### Crystals that contain zinc: effective electron mass and formation energy

Calculated values of the effective electron mass and formation energy are reported here for 14 crystals that contain zinc. All calculations used PBE+D3 as implemented in CP2K.

\begin{tabular}{lrr}
\hline
crystal & electron mass (mₑ) & formation energy (eV/atom) \\
\hline
Ba3Zn3AsPTeO14 (P3) & 0.57 & -1.99 \\
Ba3Zn3As2TeO14 (P321) & 0.48 & -1.80 \\
Li4ZnCdCl8 (F-43m) & 0.41 & -1.66 \\
CaZnSn2O4 (I4mm) & 0.38 & -1.53 \\
ZnSn3O4 (Pmm2) & 0.53 & -1.15 \\
ZnSn2O3 (P2\_1/m) & 0.53 & -1.12 \\
MgZnSe2 (Cm) & 0.14 & -0.94 \\
ZnSnBr6 (R3) & 0.55 & -0.93 \\
Zn3CdSeS3 (Amm2) & 0.14 & -0.80 \\
Zn3Cd5SeS7 (R3m) & 0.13 & -0.78 \\
Zn2Cd2SeS3 (Pm) & 0.12 & -0.75 \\
ZnCd4Se5 (Imm2) & 0.06 & -0.66 \\
MgZn3HgTe5 (R3m) & 0.07 & -0.43 \\
Zn3HgTe4 (P3m1) & 0.05 & -0.34 \\
\hline
\end{tabular}

Crystals with a larger effective electron mass tend to have a lower formation energy. ZnSnBr6 and Li4ZnCdCl8 run against this tendency. The effective electron mass of ZnSnBr6 is larger (0.55 mₑ against 0.41 mₑ), yet its formation energy is higher (-0.93 eV/atom against -1.66 eV/atom). A mean effective electron mass of 0.50 mₑ is found for the 5 entries that contain oxygen, as against 0.19 mₑ for the others. The largest effective electron mass in the table belongs to Ba3Zn3AsPTeO14 (0.57 mₑ). The smallest belongs to Zn3HgTe4 (0.05 mₑ).